**Calculated estimated Vickers hardness, longitudinal speed of sound and maximum zone-centre phonon frequency without LO shift for crystals that contain aluminium**

Below are 10 crystals that contain aluminium. For each one, the table gives estimated Vickers hardness, longitudinal speed of sound and maximum zone-centre phonon frequency without LO shift. The values come from PBE calculations in VASP 6.6.1.

```
crystal	structure	estimated Vickers hardness (GPa)	longitudinal speed of sound (km/s)	max. phonon at Γ, no LO shift (cm⁻¹)
Al2PN	Pmc2_1	10	8.755	645
AlGaInP3	P3m1	6	5.839	421
Al4SbAsP2	Cm	6	6.125	412
Al2AsP	P2_13	7	6.382	409
AlGa2As2P	I-4m2	7	5.446	377
AlAs	wurtzite	6	5.749	349
GaAlAs2	R3m	6	5.221	348
AlGaInAs3	Imm2	5	4.677	348
AlAs	zinc blende	6	5.786	346
AlGaIn2Sb4	Cm	4	3.772	294
```

The maximum zone-centre phonon frequency without LO shift ranges from 294 cm⁻¹ for AlGaIn2Sb4 to 645 cm⁻¹ for Al2PN. As a rule, a higher longitudinal speed of sound comes with a higher maximum zone-centre phonon frequency without LO shift. The rule is not strict. Compare Al2AsP with AlGaInP3. Al2AsP has the higher longitudinal speed of sound: 6.382 km/s against 5.839 km/s. Its maximum zone-centre phonon frequency without LO shift is lower, though: 409 cm⁻¹ against 421 cm⁻¹. 5 crystals here contain phosphorus. Their mean maximum zone-centre phonon frequency without LO shift is 453 cm⁻¹. For the others, it is 337 cm⁻¹.